**Formation energy and mean nearest-neighbour distance across a set of crystals that contain zinc**

For this exercise we calculated the formation energy and mean nearest-neighbour distance of 16 crystals that contain zinc with PBE, using Quantum ESPRESSO, and collected the results in the table. The mean atomic mass is included for comparison. It is taken from the formula and does not depend on the calculations.

| crystal | mean atomic mass (u) | formation energy (eV/atom) | mean nearest-neighbour distance (Å) |
|---|---|---|---|
| LiZnP (half-Heusler) | 34 | -0.5681 | 2.49 |
| MgZn3CdO5 (R3m) | 41 | -1.5387 | 2.01 |
| MgZn4CdO6 (Cm) | 41 | -1.5340 | 2.01 |
| ZnNiB (Pmn2_1) | 45 | 0.0445 | 2.08 |
| LiZn (CsCl type) | 36 | -0.1577 | 2.67 |
| MgZn2Cd3O6 (P3m1) | 49 | -1.3566 | 2.06 |
| ZnCuO2 (P-4m2) | 40 | -0.8546 | 1.99 |
| SrHfZn2 (P4/mmm) | 99 | -0.0882 | 2.98 |
| Zn3CdTe4 (P3m1) | 102 | -0.4355 | 2.70 |
| LaZn2Al2 (P-3m1) | 65 | -0.1299 | 2.67 |
| Zn3SeS2 (P3m1) | 57 | -0.7841 | 2.37 |
| Zn2SiSnO6 (Cm) | 37 | -1.6721 | 1.89 |
| Mg2Zn3O5 (R3m) | 32 | -1.8906 | 1.99 |
| InGaZnO4 (R3m) | 45 | -1.6232 | 2.01 |
| MgZn7O8 (R3m) | 38 | -1.5593 | 2.00 |
| Zn7CdS8 (P3m1) | 52 | -0.7824 | 2.36 |

Compare the formation energy with the mean nearest-neighbour distance: where one is higher, the other is usually larger too. Compare ZnNiB with Zn3CdTe4. Although ZnNiB has the higher formation energy of the two (0.0445 eV/atom against -0.4355 eV/atom), its mean nearest-neighbour distance of 2.08 Å is smaller than the 2.70 Å of Zn3CdTe4. The 8 crystals that contain oxygen have a mean formation energy of -1.5036 eV/atom, the others one of -0.3627 eV/atom. Of the crystals in the table, ZnNiB has the highest formation energy, 0.0445 eV/atom, and Mg2Zn3O5 has the lowest, -1.8906 eV/atom.